# Results for crystals of two elements: minimum direct gaps

The minimum direct gaps of 6 crystals of two elements were computed at the HSE06@PBE level with GPAW 26.7.0. The table below collects the results. The crystal structures had been relaxed with LDA before these calculations. The column for mean atomic mass was derived from the chemical formula, not calculated.

| crystal | mean atomic mass (u) | minimum direct gap (eV) |
|---|---|---|
| Na2O (Pn-3m) | 20.66 | 2.042 |
| Si5Ge3 (Amm2) | 44.79 | 1.120 |
| WO3 (ReO3 type) | 57.96 | 3.234 |
| K2Se3 (Cmc2_1) | 63.02 | 1.408 |
| Ta2O5 (Cmmm) | 63.13 | 4.596 |
| HfS2 (P4_2/nmc) | 80.87 | 1.619 |

- Of all entries, the minimum direct gap of Ta2O5 was largest (4.596 eV), and that of Si5Ge3 was smallest (1.120 eV).
- In these results, mean atomic mass and minimum direct gap did not appear to be related in any clear way.
- The mean minimum direct gap was 3.291 eV for the 3 crystals that contain oxygen, and 1.382 eV for the rest.